**Overview of outward shift of the neighbours and defect formation energy for point defects in crystals that contain aluminium**

For 16 point defects in crystals that contain aluminium we calculated the outward shift of the neighbours and defect formation energy with SevenNet-0 in SevenNet, and the results are in the table below.

```
crystal,crystal structure,defect,mean outward shift of neighbours (Å),defect formation energy (eV)
AlInB4N6,Cm,"B vacancy (site 2 of 4), cell of 35 atoms",0.27,2.979
Al2SbAs,R3m,"Sb-on-Al antisite (next to 3 As and 1 Sb), cell of 28 atoms",0.24,1.236
ScAl2Ga3N6,Cm,"Ga vacancy (site 3 of 3), cell of 35 atoms",0.19,7.173
Al2O3,R-3c,"Al vacancy, cell of 39 atoms",0.16,3.506
TiAl3O6,R3,"Ti vacancy, cell of 39 atoms",0.10,1.415
Zn2AlNi3,P4/mmm,"Zn-on-Al antisite, cell of 24 atoms",0.02,0.885
NbAl6W,P4/mmm,"Al vacancy (next to 8 Al, 2 Nb and 2 W), cell of 31 atoms",-0.05,1.243
HfAl8Co4,I4/mmm,"Co-on-Al antisite (next to 6 Al and 4 Co), cell of 26 atoms",-0.05,0.427
AlGa3O6,R3,"Al-on-Ga antisite (site 3 of 3), cell of 40 atoms",-0.06,-2.886
ScZnAlO4,R3m,"O vacancy (next to 1 Al and 3 Zn), −3% biaxial strain in the (0001) plane, cell of 27 atoms",-0.13,4.120
AlGa2In2P5,R3m,"P vacancy (site 5 of 5), cell of 29 atoms",-0.25,2.306
Al2SeS,–,"Se vacancy, sheet, cell of 35 atoms",-0.26,2.064
GaAlAs2,Cm,"Ga vacancy (site 1 of 2), cell of 31 atoms",-0.27,2.108
Al5As2P3,R3m,"P vacancy (site 3 of 3), cell of 29 atoms",-0.32,3.801
Ga3AlAs4,Amm2,"As vacancy (next to 2 Al and 2 Ga), cell of 31 atoms",-0.38,3.009
Al5In2P7,R3m,"In vacancy (site 1 of 2), cell of 41 atoms",-0.42,2.252
```

In terms of defect formation energy, the Al-on-Ga antisite in AlGa3O6 sits at the low end with −2.886 eV and the Ga vacancy in ScAl2Ga3N6 at the high end with 7.173 eV. The outward shift of the neighbours and the defect formation energy show no obvious trend against each other in this set.